## Computed density, volume per atom, effective electron mass and minimum direct gap for crystals that contain oxygen

The density, volume per atom, effective electron mass and minimum direct gap reported here for 10 crystals that contain oxygen are calculated values. They were obtained with SIESTA 5.4.2, using revPBE.

| crystal | structure | density (g/cm³) | volume per atom (Å³) | electron mass (mₑ) | minimum direct gap (eV) |
|---|---|---|---|---|---|
| HfGeO4 | Cmmm | 7.492 | 11.64 | 0.29 | 1.2 |
| LiBiO3 | R-3 | 6.330 | 13.85 | 0.35 | 0.9 |
| Ba2TiSnO6 | P4/mmm | 6.294 | 14.17 | 0.37 | 2.2 |
| RbLiTa2O6 | Amm2 | 6.877 | 13.29 | 0.54 | 2.9 |
| SnO2 | P6_222 | 3.574 | 23.34 | 0.56 | 1.8 |
| BaCaTi2O6 | Cmcm | 4.881 | 12.56 | 0.61 | 1.8 |
| Li2NbBiO6 | R3 | 5.708 | 11.98 | 1.03 | 1.1 |
| Zr3SiO8 | Immm | 4.987 | 11.93 | 1.05 | 2.4 |
| NaLiTaNbO6 | R3 | 5.518 | 12.03 | 1.28 | 3.1 |
| CaCrO4 | I4_1/amd | 2.933 | 14.72 | 1.49 | 2.3 |

In general, a higher density is accompanied by a smaller effective electron mass. Counter to this tendency, the effective electron mass of NaLiTaNbO6 (1.28 mₑ) is larger than that of SnO2 (0.56 mₑ), even though the density of NaLiTaNbO6 is higher (5.518 g/cm³ vs 3.574 g/cm³).